**Results for crystals of space group Cm that contain tin: longitudinal speed of sound, bulk modulus, formation energy and Debye temperature**

The longitudinal speed of sound, bulk modulus, formation energy and Debye temperature of 9 crystals of space group Cm that contain tin were computed at the PET-MAD-S 1.6 level with UPET. The table below collects the results.

| crystal | longitudinal speed of sound (km/s) | bulk modulus (GPa) | formation energy (eV/atom) | elastic Debye temperature (K) |
|---|---|---|---|---|
| Si4SnC5 | 9.75 | 194.6 | -0.0625 | 885.8 |
| Si3Ge2SnC2 | 6.42 | 105.5 | 0.4364 | 484.9 |
| Si7GeSn4 | 5.22 | 64.6 | 0.1290 | 334.9 |
| SiGe6Sn4C | 4.53 | 62.7 | 0.2516 | 298.8 |
| Ge2Sn3C | 4.28 | 65.3 | 0.4238 | 270.7 |
| ZnAg2SnSe3S | 3.62 | 51.2 | -0.4475 | 191.6 |
| GaGeSn2 | 3.50 | 55.5 | 0.1878 | 208.5 |
| GeSnTeSe | 3.00 | 28.4 | -0.1971 | 189.3 |
| Ge4Sn3Te6Se | 2.98 | 27.8 | -0.1514 | 189.6 |

Si4SnC5 had the highest bulk modulus in the table (194.6 GPa), and Ge4Sn3Te6Se had the lowest bulk modulus (27.8 GPa). A higher Debye temperature generally went together with a higher bulk modulus. One exception was Si7GeSn4: its Debye temperature was higher than that of Ge2Sn3C (334.9 K against 270.7 K), yet its bulk modulus was lower (64.6 GPa against 65.3 GPa). The mean bulk modulus was 107.0 GPa for the 4 crystals that contain carbon, and 45.5 GPa for the rest.